Crystals that contain scandium and their volume per atom and density

Listed here are 10 crystals that contain scandium with their volume per atom and density. The values come from calculations with PBE, run in Quantum ESPRESSO. Unlike the other columns, the mean atomic mass requires no calculation beyond the formula.

\begin{tabular}{lrrrr}
\hline
crystal & structure & volume per atom (Å³) & mean atomic mass (u) & density (g/cm³) \\
\hline
ScBN2 & Pna2\_1 & 9.28 & 20.9 & 3.746 \\
ScAl2GaO6 & R3 & 9.87 & 26.5 & 4.454 \\
ScAlGa2O6 & R3 & 10.10 & 30.7 & 5.054 \\
Sc2AlInN4 & Pmmm & 11.18 & 36.0 & 5.342 \\
Sc3NiBC3 & Cm & 11.62 & 30.1 & 4.295 \\
ScCo6AsP3 & P-6m2 & 11.89 & 51.5 & 7.191 \\
ScBiO3 & R3c & 14.08 & 60.4 & 7.123 \\
La2LuScO6 & P4/mmm & 14.15 & 59.4 & 6.967 \\
NaScSe2 & I4\_1/amd & 22.95 & 56.5 & 4.087 \\
Cs2Sc2SO3 & R-3m & 27.60 & 54.5 & 3.277 \\
\hline
\end{tabular}

The volume per atom and the mean atomic mass mostly rise together in this table. Compared with ScBiO3, Cs2Sc2SO3 has a larger volume per atom, 27.60 Å³ against 14.08 Å³. Even so, its mean atomic mass of 54.5 u is lower than that of ScBiO3, 60.4 u. The volume per atom ranges from 9.28 Å³ for ScBN2 to 27.60 Å³ for Cs2Sc2SO3.